The table below holds the density of states near the Fermi level, substitution energy, change in volume per atom and distance to the site's neighbours of 16 phosphorus-doped crystals. All values were calculated with HSE06 in the unnamed code.

| crystal | crystal structure | defect | DOS within 0.4 eV of the Fermi level (states/eV per atom) | substitution energy (eV) | change in volume (%) | mean distance to neighbours (Å) |
|---|---|---|---|---|---|---|
| IrO2 | P4_2/mnm | P-doped, cell of 24 atoms | 0.3 | -2.7 | -3.343 | 1.7528 |
| PdTe | NiAs type | P-doped, cell of 32 atoms | 0.4 | 0.7 | -1.622 | 2.5094 |
| BaZnPdSb2 | P4/nmm | P-doped, cell of 30 atoms | 0.2 | 0.5 | -1.545 | 2.4995 |
| Nb3Se4 | P6_3/m | P-doped, cell of 42 atoms | 0.3 | 0.2 | -1.111 | 2.6061 |
| InAs | rock salt | P-doped, cell of 32 atoms | 0.5 | 0.2 | -0.636 | 2.7683 |
| BaCu6As2 | P4/mmm | P-doped, cell of 36 atoms | 0.2 | -0.1 | -0.606 | 2.3492 |
| Cu2GeS3 | Imm2 | P-doped, cell of 30 atoms | 0.1 | 1.6 | 0.086 | 2.2363 |
| Nb4N5 | I4/m | P-doped, cell of 36 atoms | 0.2 | 3.0 | 2.344 | 2.4139 |
| YB4 | P4/mbm | P-doped, cell of 40 atoms | 0.1 | 3.7 | 2.487 | 1.8887 |
| Zr3InN2 | P6_3/mmc | P-doped, cell of 36 atoms | 0.4 | 1.9 | 2.576 | 2.4661 |
| ZrB2 | P6/mmm | P-doped, cell of 24 atoms | 0.2 | 2.3 | 2.623 | 1.9521 |
| Zr2InN | P6_3/mmc | P-doped, cell of 32 atoms | 0.3 | 1.6 | 2.955 | 2.4323 |
| YC2 | I4/mmm | P-doped, cell of 24 atoms | 0.2 | 0.6 | 3.156 | 1.7008 |
| Ti2AlN | P6_3/mmc | P-doped, cell of 32 atoms | 0.3 | 3.4 | 3.639 | 2.2403 |
| Y4HfN5 | I4/m | P-doped, cell of 30 atoms | 0.1 | 2.1 | 3.643 | 2.5646 |
| La2CuO4 | I4/mmm | P-doped, cell of 35 atoms | 0.0 | 5.7 | 5.396 | 2.2046 |

A higher substitution energy mostly goes with a larger change in volume per atom. A counterexample is P-doped Nb4N5, whose substitution energy of 3.0 eV is higher than the 0.6 eV of P-doped YC2, while its change in volume per atom, 2.344 %, is smaller than the 3.156 % found for P-doped YC2. The comparison of P-doped PdTe with P-doped BaCu6As2 runs counter to the tendency as well: a higher substitution energy, 0.7 eV as opposed to -0.1 eV, goes with a change in volume per atom that is smaller, -1.622 % as opposed to -0.606 %. In the table, the highest substitution energy belongs to P-doped La2CuO4 (5.7 eV) and the lowest substitution energy to P-doped IrO2 (-2.7 eV). The defects are neutral, and their energies refer to atoms exchanged with the pure elements.